Gold vacancies and their calculated outward shift of the neighbours and maximum shift of a host atom

The table below lists the outward shift of the neighbours and maximum shift of a host atom of 13 gold vacancies, calculated with PET-OMAD-S in UPET.

\begin{tabular}{lrrrr}
\hline
crystal & crystal structure & defect & mean outward shift of neighbours (Å) & max. shift of a host atom (Å) \\
\hline
Cu3Au & P-6m2 & Au vacancy, cell of 35 atoms & -0.052 & 0.074 \\
Ti3Au & Pm-3n & Au vacancy, cell of 31 atoms & 0.003 & 0.012 \\
AuPt3 & C2/c & Au vacancy, cell of 31 atoms & -0.066 & 0.093 \\
CuAgAu3Sn3 & Pm & Au vacancy (site 3 of 3), cell of 31 atoms & -0.233 & 0.675 \\
LaAl3Au & I4mm & Au vacancy, cell of 24 atoms & -0.164 & 0.174 \\
AuPd3 & Cu3Au type & Au vacancy, cell of 31 atoms & -0.052 & 0.052 \\
InAuSe2 & R3m & Au vacancy, cell of 27 atoms & -0.525 & 1.173 \\
ZnAu & NiAs type & Au vacancy, cell of 31 atoms & -0.159 & 0.194 \\
AuPd & R-3m & Au vacancy, cell of 31 atoms & -0.047 & 0.066 \\
Tl2Au & I4/mcm & Au vacancy, cell of 23 atoms & -0.080 & 0.089 \\
In3Au2Sn & R3m & Au vacancy (next to 7 In and 1 Sn), cell of 23 atoms & -0.150 & 0.225 \\
Au3Pt & Cu3Au type & Au vacancy, cell of 31 atoms & -0.052 & 0.083 \\
La2Au3Sb & Pmm2 & Au vacancy (next to 1 Au and 2 Sb), +1\% biaxial strain in the (001) plane, cell of 23 atoms & -0.178 & 0.212 \\
\hline
\end{tabular}

The Au vacancy in InAuSe2 shows the smallest outward shift of the neighbours (−0.525 Å), and the Au vacancy in Ti3Au the largest (0.003 Å). The outward shift of the neighbours and the maximum shift of a host atom broadly move in opposite directions. Crystals with a larger outward shift of the neighbours mostly have a smaller maximum shift of a host atom. This does not hold for the Au vacancy in In3Au2Sn and the Au vacancy in LaAl3Au. Although the outward shift of the neighbours of the Au vacancy in In3Au2Sn is larger (−0.150 Å compared with −0.164 Å), its maximum shift of a host atom is larger (0.225 Å compared with 0.174 Å).